# Table of band gap, effective electron mass and volume per atom for crystals that contain germanium

The table lists band gap, effective electron mass and volume per atom for 10 crystals that contain germanium, calculated with LDA in CP2K 2026.2.

```
crystal           band gap (eV)  electron mass (mₑ)  volume per atom (Å³)
SiGe3N4O2 (P1)            3.807                0.41                 12.83
Ge2N2O (Imm2)             3.205                0.36                 13.26
MgGeO3 (R-3)              4.119                0.33                  9.53
SiGe5N8 (I-4)             2.774                0.30                 10.63
Si2GeSn3N8 (Pm)           1.826                0.29                 13.05
TiGe3O6 (P4/mmm)          1.767                0.25                 10.57
SiGe (P2_1/m)             0.449                0.25                 20.61
Si2GeC (I-42d)            0.467                0.23                 14.43
GeSn2N4 (I-42d)           0.971                0.15                 13.01
SiGe5 (P2_1)              0.654                0.12                 19.40
```

The band gap ranges from 0.449 eV for SiGe to 4.119 eV for MgGeO3. In this table, a larger effective electron mass usually comes with a larger band gap. The tendency fails for SiGe compared with GeSn2N4. Its effective electron mass is larger (0.25 mₑ against 0.15 mₑ), but its band gap is smaller (0.449 eV against 0.971 eV). Mean band gap: 3.224 eV for the 4 crystals that contain oxygen, 1.190 eV for the remaining ones.